Computed effective electron mass and minimum direct gap of crystals that contain tin

For 18 crystals that contain tin we compute the effective electron mass and minimum direct gap with vdW-DF-cx in SIESTA. The table gives the values. A relaxation with PBEsol precedes these calculations and fixes the structures. We take the mean atomic mass directly from the formula, not from the calculations.

| crystal | electron mass (mₑ) | mean atomic mass (u) | minimum direct gap (eV) |
|---|---|---|---|
| HfSnO4 (P-4m2) | 0.283 | 60.20 | 1.954 |
| ZrSnPb2O6 (P4/mmm) | 0.265 | 72.03 | 2.411 |
| Ge3Sn3N8 (R3) | 0.142 | 49.01 | 0.776 |
| SiGeSn2O8 (I-4) | 0.203 | 38.84 | 1.481 |
| Ba2SrSn3O9 (P4/mmm) | 0.151 | 57.49 | 1.328 |
| Ge2SnO6 (C2) | 0.475 | 40.00 | 2.774 |
| SnC2O6 (C2) | 0.695 | 26.53 | 3.261 |
| BaSn3Pb2O9 (P4/mmm) | 0.204 | 70.12 | 1.354 |
| Zn2GeSnO6 (R3) | 0.202 | 41.81 | 1.428 |
| KLaSn2O6 (P4/mmm) | 0.189 | 51.14 | 1.765 |
| Ca2ZrSnO6 (P4/mmm) | 0.359 | 38.61 | 3.607 |
| Ba2SnO4 (Pnma) | 0.403 | 65.34 | 3.036 |
| SnSiO4 (P2) | 0.467 | 35.13 | 2.123 |
| ZnSnO3 (R32) | 0.181 | 46.42 | 1.313 |
| HfAl2SnO6 (R3) | 0.784 | 44.72 | 3.007 |
| TiGe2SnO6 (P4/mmm) | 0.279 | 40.78 | 1.917 |
| HfSi2SnO8 (Pm) | 0.464 | 40.11 | 2.193 |
| Ba4Zr3SnO12 (P4/mmm) | 0.577 | 56.68 | 2.929 |

- The minimum direct gap spans from 0.776 eV for Ge3Sn3N8 to 3.607 eV for Ca2ZrSnO6.
- In most cases a larger effective electron mass comes with a larger minimum direct gap.
- A comparison of Ge2SnO6 and Ca2ZrSnO6 runs against this tendency. Ge2SnO6 has the larger effective electron mass of the two (0.475 mₑ against 0.359 mₑ), while its minimum direct gap (2.774 eV) is smaller than that of Ca2ZrSnO6 (3.607 eV).
- The mean minimum direct gap is 2.982 eV among the 3 crystals that contain zirconium and 1.981 eV among the others.